## Band gap and effective hole mass for a set of crystals that contain magnesium

Please find below the band gap and effective hole mass of 8 crystals that contain magnesium, which I calculated with LDA in FLEUR MaX-R8.1. The structures were not relaxed in these calculations but had been relaxed with PBEsol before. The mean atomic mass in the table is not a result of the calculations. It follows directly from the formula.

| crystal | structure | mean atomic mass (u) | band gap (eV) | hole mass (mₑ) |
|---|---|---|---|---|
| MgZnCd2Te4 | P3m1 | 103.11 | 0.83 | 0.204 |
| MgTe | zinc blende | 75.95 | 2.24 | 0.393 |
| Mg3Te2Se | P-6m2 | 67.85 | 0.42 | 0.389 |
| NaMgAs | P4/nmm | 40.74 | 0.90 | 0.233 |
| NaLaMg4P4 | P2/m | 38.30 | 0.92 | 0.357 |
| MgGeN2 | R-3m | 31.24 | 2.27 | 0.699 |
| MgZnO2 | R-3m | 30.42 | 2.61 | 1.077 |
| MgO | wurtzite | 20.15 | 3.38 | 0.974 |

The effective hole mass ranges from 0.204 mₑ for MgZnCd2Te4 to 1.077 mₑ for MgZnO2. The band gap and the effective hole mass tend to rise together: crystals with a larger band gap mostly show a larger effective hole mass. An exception can be seen in NaMgAs, whose band gap (0.90 eV) is larger than that of Mg3Te2Se (0.42 eV), while its effective hole mass (0.233 mₑ) is smaller than that of Mg3Te2Se (0.389 mₑ).